Films that contain cadmium: mean nearest-neighbour distance and band gap

We ran r2SCAN calculations in the unnamed plane-wave code for 11 films that contain cadmium. The table shows the resulting mean nearest-neighbour distance and band gap.

```
crystal            crystal structure                    film  mean nearest-neighbour distance (Å)  band gap (eV)
Cd3Hg2SeS4(100)                I-4m2                   6.3 Å                                 2.51           1.32
Hf2TlCd(110)                       –  9 Å, Tl at the surface                                 3.03           0.00
Mg2ZnCdO4(010)                  Amm2                   4.0 Å                                 1.92           0.00
Cd5HgO6(010)                    C2/m                   5.0 Å                                 2.29           0.00
Cd2SeS(110)                    I-42d                   6.3 Å                                 2.52           2.01
Mg2Zn3CdO6(10-10)               P31m                  14.9 Å                                 1.96           1.92
Na2CdSi(110)                   F-43m                   4.9 Å                                 2.77           0.00
CdF2(111)                   fluorite                  15.8 Å                                 2.33           3.91
ZnCdTe2(010)                      Cm                   4.4 Å                                 2.62           2.57
CdPb4Te5(110)                   I4/m                   7.1 Å                                 2.94           1.17
CdHg2Se2S(100)                Cmc2_1                   6.4 Å                                 2.57           1.81
```

Hf2TlCd(110) has the largest mean nearest-neighbour distance here (3.03 Å). Mg2ZnCdO4(010) has the smallest (1.92 Å). In these crystals, band gap and mean nearest-neighbour distance do not appear to be related in any clear way.